For 8 point defects in crystals that contain magnesium we ran HSE06 calculations in the unnamed plane-wave code. The table shows the resulting change in volume per atom, distance to the site's neighbours and substitution energy.

| crystal | crystal structure | defect | change in volume (%) | mean distance to neighbours (Å) | substitution energy (eV) |
|---|---|---|---|---|---|
| MgGa3Ni4 | R-3m | Al-doped, cell of 32 atoms | −0.2 | 2.462 | −0.51 |
| Mg4Pd3 | R-3 | Cu-doped, cell of 28 atoms | 0.0 | 2.970 | 1.51 |
| MgO2 | Pa-3 | Ba-doped, cell of 48 atoms | 5.0 | 2.530 | 1.89 |
| Ba2MgP2 | Ibam | O-doped, cell of 30 atoms | −2.4 | 2.025 | −0.78 |
| MgCd2Hg2Te5 | I-4m2 | Bi-doped, cell of 30 atoms | 0.5 | 2.834 | 1.68 |
| Mg2GaCuSe4 | I-42m | I-doped, cell of 40 atoms | 2.4 | 2.855 | 1.80 |
| BaMg2Ge2 | I4/mmm | Sn-doped, cell of 25 atoms | 1.1 | 2.837 | 0.91 |
| MgGa2SiN4 | I-42m | Cd-doped, cell of 40 atoms | 1.9 | 2.167 | 4.42 |

The highest substitution energy in the table belongs to Cd-doped MgGa2SiN4 (4.42 eV). The lowest substitution energy belongs to O-doped Ba2MgP2 (−0.78 eV). On the whole, a larger change in volume per atom goes with a higher substitution energy in this table. Expect some exceptions. Compare Ba-doped MgO2 with Cd-doped MgGa2SiN4: Ba-doped MgO2 has a larger change in volume per atom (5.0 % versus 1.9 %), and still its substitution energy of 1.89 eV is lower than the 4.42 eV of Cd-doped MgGa2SiN4. We consider neutral defects only, with energies for atoms exchanged with the pure elements.